## Table of crystals that contain titanium with volume per atom, longitudinal speed of sound and bulk modulus

Each row of the table is one of 13 crystals that contain titanium. The columns give the volume per atom, longitudinal speed of sound and bulk modulus. These are results of rigid-ion Morse calculations in LAMMPS 22 Jul 2025.

```
crystal               structure  volume per atom (Å³)  longitudinal speed of sound (km/s)  bulk modulus (GPa)
TiGeO4                    F-43m                  22.0                                 7.8               103.2
ZrTiGe4O12                   C2                  13.5                                 6.7               111.5
Sr2ZrTiO6                  P4/m                  13.2                                 7.5               161.7
Sr2ZrTiO6                P4/mcc                  13.1                                 7.5               162.1
Ba2SrCaTi4O12            I4/mmm                  12.3                                 7.3               167.0
BaSr2ZrTi2O9              P-3m1                  13.0                                 7.3               168.6
BaSrZrTiO6               P4/nmm                  13.4                                 7.1               170.9
SrCaTi2O6                P4/mmm                  11.7                                 8.2               172.9
TiZn2Ni2SiO8               Imm2                  10.0                                 7.4               177.3
CaTiO3         cubic perovskite                  11.4                                 9.0               178.0
Ti3SnO8                    C222                  11.9                                 7.9               182.8
TiO2                       Pbca                  10.8                                 9.3               209.2
TiO2                   P4_2/mnm                  10.5                                 9.8               226.9
```

No crystal in the table has a volume per atom above that of TiGeO4, which is 22.0 Å³. No crystal has one below that of TiZn2Ni2SiO8, which is 10.0 Å³. As a rule, a larger volume per atom goes with a lower bulk modulus in this table. The tendency does not hold for BaSrZrTiO6 and Sr2ZrTiO6 (P4/mcc). The volume per atom of BaSrZrTiO6 is 13.4 Å³, that of Sr2ZrTiO6 (P4/mcc) is 13.1 Å³. The bulk modulus of BaSrZrTiO6 is 170.9 GPa, that of Sr2ZrTiO6 (P4/mcc) is 162.1 GPa, so it is higher for BaSrZrTiO6.